# Table of maximum zone-centre phonon frequency without LO shift and minimum direct gap for crystals that contain sodium

For 8 crystals that contain sodium, we calculated the maximum zone-centre phonon frequency without LO shift and minimum direct gap with PBE in VASP 6.6.1, and the results are collected below.

```
crystal            max. phonon at Γ, no LO shift (cm⁻¹)  minimum direct gap (eV)
KNaCl2 (P-3m1)                                   196.61                     4.91
NaScO2 (R-3m)                                    517.65                     4.64
Na2TaSbO6 (R-3)                                  864.08                     2.90
Na3SrYSe4 (P-43m)                                229.95                     2.56
Na2SnCl6 (Fm-3m)                                 304.24                     2.34
NaH2N (Fddd)                                    3371.14                     1.92
NaS (P6_3/mmc)                                   432.60                     1.25
NaSnP (P6_3mc)                                   309.28                     1.01
```

We see no consistent pattern between the maximum zone-centre phonon frequency without LO shift and the minimum direct gap among these entries. The maximum zone-centre phonon frequency without LO shift ranges from 196.61 cm⁻¹ for KNaCl2 up to 3371.14 cm⁻¹ for NaH2N.